# The densities of states near the Fermi level of crystals of space group P2/m

The table below gives the densities of states near the Fermi level of 12 crystals of space group P2/m, calculated with PBEsol in GPAW 26.7.0. All crystal structures were relaxed beforehand with rev-vdW-DF2. The column of mean atomic mass follows directly from each formula rather than from the calculations.

```
crystal,DOS within 0.2 eV of the Fermi level (states/eV per atom),mean atomic mass (u)
WSnSe4,0.39,103.07
ZrPdTe4,0.56,118.01
ZrPdSe4,0.34,85.59
WSnSe2S2,0.41,87.44
WPbSe4,0.35,117.82
PtSnTe4,0.42,137.36
ReSnSe4,0.68,103.47
PdWSe2S2,0.58,85.39
HfPtTe4,0.41,147.33
HfNbTe2Se2,0.55,114.09
PtWSe4,0.53,115.80
MoSnSe4,0.56,88.42
```

No clear pattern links the density of states near the Fermi level to the mean atomic mass in these data. Compare HfNbTe2Se2 and MoSnSe4: the density of states near the Fermi level differs little (0.55 states/eV per atom against 0.56 states/eV per atom), while the mean atomic mass differs markedly (114.09 u against 88.42 u).